**Table of effective hole mass, effective electron mass and band gap for crystals of space group P3m1 that contain nitrogen**

Calculated effective hole mass, effective electron mass and band gap (method rSCAN, code GPAW 26.7.0) are tabulated for 6 crystals of space group P3m1 that contain nitrogen. Geometries were taken from a prior relaxation with PBEsol.

```
crystal	hole mass (mₑ)	electron mass (mₑ)	band gap (eV)
AlIn2N3	0.26	0.10	0.69
AlBPN	0.37	0.42	1.56
YScN2	0.46	0.66	1.58
YGa4BN6	1.13	0.23	1.96
YAlN2	1.96	0.27	2.26
YAl4BN6	0.97	0.39	2.28
```

Where the effective hole mass is larger, the band gap is usually larger too. YGa4BN6 and YAl4BN6 do not follow this: YGa4BN6 has the larger effective hole mass (1.13 mₑ against 0.97 mₑ), but its band gap is smaller (1.96 eV against 2.28 eV).